## Table of calculated formation energy, c-axis Drude plasma energy, c-axis product of resistivity and mean free path and maximum zone-centre phonon frequency without LO shift: crystals of space group P-3m1

This table gives calculated values, not measured ones: the formation energy, c-axis Drude plasma energy, c-axis product of resistivity and mean free path and maximum zone-centre phonon frequency without LO shift of 11 crystals of space group P-3m1, obtained with PBE in VASP.

| crystal | formation energy (eV/atom) | c-axis Drude plasma energy (eV) | c-axis product of resistivity and mean free path (×10⁻¹⁶ Ω m²) | max. phonon at Γ, no LO shift (cm⁻¹) |
|---|---|---|---|---|
| Hf2TiC3 | -0.935 | 3.640 | 24.0 | 670.87 |
| HfTi2C3 | -0.891 | 3.694 | 22.3 | 680.07 |
| Ga3Pt2 | -0.589 | 3.846 | 27.4 | 209.18 |
| In3Pt2 | -0.466 | 4.078 | 27.1 | 167.36 |
| Al3Pt2 | -0.997 | 4.247 | 27.7 | 344.17 |
| Al3Ni2 | -0.619 | 4.557 | 18.2 | 367.17 |
| NiAgSn2 | -0.111 | 4.682 | 16.0 | 193.65 |
| Al3Co | -0.147 | 5.666 | 9.3 | 362.56 |
| HfTa2C3 | -0.800 | 5.852 | 11.6 | 643.52 |
| Ti3CN2 | -1.477 | 6.493 | 7.5 | 642.42 |
| Ga3Ag2 | 0.052 | 8.161 | 8.3 | 152.43 |

The maximum zone-centre phonon frequency without LO shift ranges from 152.43 cm⁻¹ for Ga3Ag2 to 680.07 cm⁻¹ for HfTi2C3. Crystals with a higher formation energy mostly have a lower maximum zone-centre phonon frequency without LO shift. The tendency does not hold between HfTi2C3 and Ti3CN2: the formation energy is -0.891 eV/atom for HfTi2C3 and -1.477 eV/atom for Ti3CN2, but the maximum zone-centre phonon frequency without LO shift is 680.07 cm⁻¹ for HfTi2C3 and 642.42 cm⁻¹ for Ti3CN2, so HfTi2C3 has the higher maximum zone-centre phonon frequency without LO shift. Another exception involves HfTa2C3 and Al3Pt2. The formation energy of HfTa2C3 is higher than that of Al3Pt2, at -0.800 eV/atom versus -0.997 eV/atom, but its maximum zone-centre phonon frequency without LO shift of 643.52 cm⁻¹ is higher than the 344.17 cm⁻¹ of Al3Pt2. With only one element exchanged down its group, the maximum zone-centre phonon frequency without LO shift drops step by step: Al3Pt2 344.17 cm⁻¹, Ga3Pt2 209.18 cm⁻¹, In3Pt2 167.36 cm⁻¹. The 4 crystals that contain carbon have a mean maximum zone-centre phonon frequency without LO shift of 659.22 cm⁻¹, the others a mean of 256.65 cm⁻¹.